Results for crystals that contain nickel: density and volume per atom

This section reports density and volume per atom of 13 crystals that contain nickel, computed with PET-OMat-S in UPET. The mean atomic mass is not a calculated quantity. It follows directly from the chemical formula.

| crystal | mean atomic mass (u) | density (g/cm³) | volume per atom (Å³) |
|---|---|---|---|
| Ta2Ni (antifluorite) | 140.20 | 13.3 | 17.48 |
| NiPtSi (P3m1) | 93.95 | 11.5 | 13.59 |
| NiRu6Mo3 (P3m1) | 95.30 | 11.2 | 14.18 |
| FeCo3Ni3Pt (P-4m2) | 75.48 | 10.8 | 11.58 |
| NiPtSiGe (P2_1/m) | 88.62 | 10.0 | 14.65 |
| NiCuRh (P3m1) | 75.05 | 10.0 | 12.47 |
| In2Ni2Ag (P3m1) | 90.98 | 8.6 | 17.51 |
| TiNiGePb (Pmn2_1) | 96.60 | 8.6 | 18.68 |
| Ni3PtSi4 (Pm) | 60.44 | 7.7 | 12.97 |
| CoNiSi (P3m1) | 48.57 | 7.5 | 10.75 |
| V3Ni2 (I4/mmm) | 54.04 | 7.4 | 12.19 |
| La4NiPdO8 (C2/m) | 60.62 | 6.6 | 15.30 |
| Ni7PdSi8 (Cm) | 46.37 | 6.2 | 12.50 |

In general, the density is higher where the mean atomic mass is higher. The relation is a tendency, not a rule. The tendency does not hold for TiNiGePb compared with FeCo3Ni3Pt. With a higher mean atomic mass (96.60 u, against 75.48 u for FeCo3Ni3Pt), TiNiGePb has a lower density, 8.6 g/cm³ against 10.8 g/cm³. The lower density of TiNiGePb compared with FeCo3Ni3Pt comes from the volume per atom: 18.68 Å³ for TiNiGePb, 11.58 Å³ for FeCo3Ni3Pt. This more than offsets the heavier atoms of TiNiGePb. Ta2Ni has the highest density in this set (13.3 g/cm³). The lowest value is that of Ni7PdSi8 (6.2 g/cm³).